# Table of volume per atom and band gap for crystals that contain cadmium

Below you'll find 10 crystals that contain cadmium with their volume per atom and band gap. These are calculated values. The method was PBEsol, run in the unnamed code.

| crystal | structure | volume per atom (Å³) | band gap (eV) |
|---|---|---|---|
| CdS | rock salt | 19.7 | 0.13 |
| Ti2CdC | P6_3/mmc | 14.6 | 0.00 |
| CdHg7Te8 | F-43m | 34.4 | 0.00 |
| CsCdCl3 | cubic perovskite | 28.1 | 1.86 |
| ZnCd3Te4 | Cm | 32.5 | 0.69 |
| CdTe | rock salt | 27.0 | 0.00 |
| CdS | wurtzite | 24.7 | 1.09 |
| CdO | rock salt | 12.9 | 0.00 |
| CaCd2P2 | P-3m1 | 21.6 | 0.88 |
| KCdCO3F | P-6c2 | 14.5 | 3.13 |

Band gap and volume per atom don't seem to be related here in any clear way. With PBEsol, calculated band gaps usually come out smaller than measured ones.